**Band gaps of crystals that contain oxygen**

This table holds calculated band gaps for 12 crystals that contain oxygen. The method is HSEsol, the unnamed program. The crystal structures come from an earlier relaxation with PBE. The mean atomic mass follows directly from each formula.

| crystal | structure | band gap (eV) | mean atomic mass (u) |
|---|---|---|---|
| V2Tl4O7 | P-3m1 | 3.406 | 79.34 |
| WO3 | ReO3 type | 1.578 | 57.96 |
| BaSc2HfO6 | R32 | 4.168 | 50.17 |
| LuVO4 | I4_1/amd | 4.343 | 48.32 |
| BaSrTiRuO6 | F-43m | 0.000 | 46.99 |
| AlGaIn2O6 | R3 | 3.458 | 42.23 |
| NaLaZrTiO6 | P2/m | 3.380 | 39.70 |
| AlGa3O6 | Cm | 4.219 | 33.21 |
| CaSnB2O6 | R-3 | 5.364 | 27.64 |
| TiO2 | C2/m | 4.253 | 26.62 |
| ScAlO3 | R-3c | 5.689 | 23.99 |
| SiO2 | C222_1 | 7.280 | 20.03 |

The mean atomic mass mostly falls as the band gap rises: a larger band gap tends to mean a lower mean atomic mass. One exception is V2Tl4O7. Its band gap is larger than that of BaSrTiRuO6, 3.406 eV against 0.000 eV, but its mean atomic mass is higher, 79.34 u against 46.99 u. The 3 crystals that contain titanium have a mean band gap of 2.544 eV, the others one of 4.389 eV. Of all entries, SiO2 has the largest band gap (7.280 eV) and BaSrTiRuO6 the smallest (0.000 eV). For V2Tl4O7, band gap 3.406 eV and mean atomic mass 79.34 u, for NaLaZrTiO6, 3.380 eV and 39.70 u: close in band gap, clearly apart in mean atomic mass.

Such calculations leave open whether all of these crystals can be made. Several exist only on paper.